## Calculated mean nearest-neighbour distance, net spin moment per atom and surface energy of films that contain iron

The table below lists the mean nearest-neighbour distance, net spin moment per atom and surface energy of 8 films that contain iron. All values were calculated with PBEsol in the unnamed plane-wave code.

\begin{tabular}{lrrrrr}
\hline
crystal & crystal structure & film & mean nearest-neighbour distance (Å) & net moment per atom (μB) & surface energy (J/m²) \\
\hline
LiFeO2(11-20) & R-3m & 5.6 Å & 1.901 & 0.7 & 1.410 \\
Fe2O3(0001) & R-3c & 8.8 Å & 1.834 & 0.8 & 1.457 \\
Fe3NiSi2(010) & Amm2 & 5.8 Å & 2.331 & 1.0 & 1.849 \\
CaFe2P2(100) & I4/mmm & 7.6 Å & 2.309 & 0.1 & 2.119 \\
Fe2Si(11-20) & P-3m1 & 7.8 Å & 2.346 & 0.9 & 2.509 \\
FeCo3(11-20) & P-6m2 & 3.7 Å & 2.340 & 2.1 & 2.797 \\
Mn2Fe3(001) & Fmmm & 9.9 Å & 2.385 & 1.7 & 2.997 \\
Mn2Fe2Co(100) & C2/m & 5.7 Å & 2.391 & 2.5 & 3.334 \\
\hline
\end{tabular}

The mean nearest-neighbour distance ranges from 1.834 Å for Fe2O3(0001) to 2.391 Å for Mn2Fe2Co(100). The surface energy and the mean nearest-neighbour distance tend to go together in this table: a higher surface energy usually comes with a larger mean nearest-neighbour distance. Compare Fe2O3(0001) with LiFeO2(11-20). Although Fe2O3(0001) has the higher surface energy (1.457 J/m² versus 1.410 J/m²), its mean nearest-neighbour distance of 1.834 Å is smaller than the 1.901 Å of LiFeO2(11-20).